For 10 crystals that contain selenium, we calculated the shear modulus and bulk modulus with PET-OMat-S+D3(BJ) in UPET 0.3.1, and the results are collected in the table below.

```
crystal,structure,shear modulus (GPa),bulk modulus (GPa)
ZrHf2Se6,P-31m,29,40.4
Zr2HfSe2S4,Cm,26,37.4
ZnSe,P4/nmm,21,29.3
Bi4SbAs3Te6Se6,Pm,21,39.0
AlSe,P6_3mc,18,28.5
ZnCd3Se4,Pmm2,17,52.1
BiSb3Te4Se2,Cm,16,26.9
Bi4TeSe2S3,Cm,16,27.6
In4Se3S,P-6m2,14,27.7
SeS5,C2,10,16.2
```

A higher shear modulus is, for most entries, accompanied by a higher bulk modulus. One departure from this trend involves Zr2HfSe2S4 and ZnCd3Se4: although the shear modulus of Zr2HfSe2S4 is higher (26 GPa versus 17 GPa), its bulk modulus, 37.4 GPa, is lower than that of ZnCd3Se4, 52.1 GPa. ZrHf2Se6 shows the highest shear modulus in the set, 29 GPa, and SeS5 the lowest, 10 GPa.